For 12 crystals that contain arsenic, we calculated the mean nearest-neighbour distance, formation energy, band gap and density. The calculations used PW91 and were carried out in GPAW 26.7.0.

```
crystal     structure  mean nearest-neighbour distance (Å)  formation energy (eV/atom)  band gap (eV)  density (g/cm³)
YScAs2         P4/mmm                                2.831                       −1.46           0.00             5.18
ScGaAsP          P3m1                                2.472                       −0.64           0.88             3.64
Al2AsP            R3m                                2.409                       −0.60           1.43             3.00
Li2AsPSe4          P1                                2.433                       −0.56           0.61             4.07
Mg6AsP3          R-3m                                2.609                       −0.53           0.59             2.34
GaAl3As4        P-43m                                2.482                       −0.48           1.02             3.96
Al4Sb2AsP          Pm                                2.488                       −0.37           0.75             3.69
Ga5InAs3P3         Pm                                2.435                       −0.35           0.47             4.63
Tl2SnAs2S6        P-3                                2.480                       −0.32           0.97             4.90
In4As3P          Amm2                                2.625                       −0.25           0.00             5.20
Ga6Sb3AsP2         Pm                                2.507                       −0.23           0.00             4.93
GaIn3BiAs3       Amm2                                2.669                       −0.14           0.00             5.79
```

Among the crystals, 3 contain aluminium. Their mean band gap is 1.07 eV, compared with 0.39 eV for the others. Crystals with a larger band gap tend to have a smaller mean nearest-neighbour distance. Compare GaAl3As4 with Li2AsPSe4. The band gap is 1.02 eV for GaAl3As4 and 0.61 eV for Li2AsPSe4. The mean nearest-neighbour distance is 2.482 Å for GaAl3As4 and 2.433 Å for Li2AsPSe4. So GaAl3As4 has the larger band gap but the larger mean nearest-neighbour distance.

Whether all of these crystals can be made is a question these calculations leave open. Some exist only on paper.